**Table of minimum optical phonon frequency and shear modulus for crystals of four elements**

Below are 16 crystals of four elements with their minimum optical phonon frequency and shear modulus. The values come from PET-MAD-S 1.6 calculations run in UPET 0.3.1. The mean atomic mass is given for reference. It is derived from the formula, not computed.

| crystal | mean atomic mass (u) | min. optical phonon at Γ (cm⁻¹) | shear modulus (GPa) |
|---|---|---|---|
| KAgGeS3 (P2_1) | 52.6 | 27.1 | 7.2 |
| Mg3Cd3Te5Se (P3m1) | 93.9 | 17.8 | 11.6 |
| Mg2Hg3Te4S (Cm) | 119.3 | 20.8 | 12.6 |
| Cd3TeSeS (Cm) | 96.0 | 36.2 | 14.0 |
| Zn5HgTe5Se (P3m1) | 103.7 | 21.8 | 22.2 |
| AlGaBiSb (Pmm2) | 106.9 | 50.8 | 25.7 |
| Zn4Te2SeS (P3m1) | 78.5 | 38.9 | 27.6 |
| Zn3Be2Se4S (I-4m2) | 56.2 | 61.7 | 39.7 |
| AlGa3SbP3 (Pmm2) | 56.4 | 65.6 | 43.0 |
| Al2Ga2InP5 (R3m) | 46.3 | 49.9 | 43.6 |
| Y3ScGa2N6 (Cm) | 44.6 | 101.6 | 45.2 |
| Co2PdPbO4 (P2/m) | 61.9 | 22.6 | 70.7 |
| YGa2InN4 (P2/m) | 49.9 | 92.5 | 82.5 |
| B4As2PN (R3m) | 29.8 | 124.6 | 84.7 |
| TiRu2WO8 (P2/m) | 46.8 | 81.5 | 94.1 |
| ZrTi2WC4 (I-4m2) | 52.4 | 142.7 | 167.4 |

The minimum optical phonon frequency is highest for ZrTi2WC4, at 142.7 cm⁻¹, and lowest for Mg3Cd3Te5Se, at 17.8 cm⁻¹. The shear modulus mostly follows the minimum optical phonon frequency. A higher minimum optical phonon frequency usually comes with a higher shear modulus. Not every crystal fits. AlGaBiSb has the higher minimum optical phonon frequency (50.8 cm⁻¹, against 22.6 cm⁻¹ for Co2PdPbO4) but the lower shear modulus (25.7 GPa, against 70.7 GPa). Splitting the table helps here. The 3 crystals that contain nitrogen have a mean minimum optical phonon frequency of 106.2 cm⁻¹, the others one of 49.0 cm⁻¹.